## Overview of volume per atom, formation energy and density for crystals of space group R3m that contain selenium

Here we collect 11 crystals of space group R3m that contain selenium and their volume per atom, formation energy and density. Every value was calculated with PBE+D3(BJ), using VASP 6.6.1.

```
crystal,volume per atom (Å³),formation energy (eV/atom),density (g/cm³)
Sb2TeSe2,27.88,-0.234,6.30
Ga4TeSe2S,24.92,-0.499,4.97
In2TeSeS,25.71,-0.411,6.05
Ga2TeSe,27.16,-0.407,5.29
Sb2As2Te5Se,28.30,-0.094,6.51
In4SeS3,26.97,-0.553,4.88
InBiSe3,26.62,-0.447,6.99
Sc2TeSe2,24.66,-1.503,5.06
BiSb3Te5Se,31.05,-0.167,6.91
BiSb3Se6,26.69,-0.303,6.52
LiBSe2,17.62,-0.330,4.14
```

There is a rough trend that the volume per atom is larger where the formation energy is higher. LiBSe2 and In4SeS3 do not follow this. The formation energy of LiBSe2 is higher (-0.330 eV/atom versus -0.553 eV/atom), but its volume per atom of 17.62 Å³ is smaller than the 26.97 Å³ of In4SeS3. In terms of formation energy, Sc2TeSe2 sits at the low end with -1.503 eV/atom and Sb2As2Te5Se at the high end with -0.094 eV/atom.